# A table of mean nearest-neighbour distance and density for crystals of two elements

I ran rVV10 calculations in VASP 6.6.1 for 10 crystals of two elements, and the table below gives the mean nearest-neighbour distance and density that came out of them. The mean atomic mass is listed only for reference, since it follows from the formula rather than from the calculations.

```
crystal	structure	mean nearest-neighbour distance (Å)	mean atomic mass (u)	density (g/cm³)
LuIr	CsCl type	2.933	184	15.70
YIr	CsCl type	2.995	141	11.29
ZrTe	Pnma	2.924	109	7.12
LaN	rock salt	2.671	76	6.66
MoSi2	I4/mmm	2.619	51	6.11
Ge2Te	P2_1/m	2.585	91	5.15
GeO	P4/nmm	2.109	44	4.90
CdS	zinc blende	2.575	72	4.56
CoCl2	C2/m	2.447	43	3.47
BP	wurtzite	1.970	21	2.92
```

The mean nearest-neighbour distance ranges from 1.970 Å for BP up to 2.995 Å for YIr. The density and the mean nearest-neighbour distance broadly go together here, so that a higher density usually comes with a larger mean nearest-neighbour distance. An example that does not follow the pattern is LuIr, whose density of 15.70 g/cm³ exceeds the 11.29 g/cm³ of YIr, while the mean nearest-neighbour distance of LuIr (2.933 Å) is smaller than that of YIr (2.995 Å).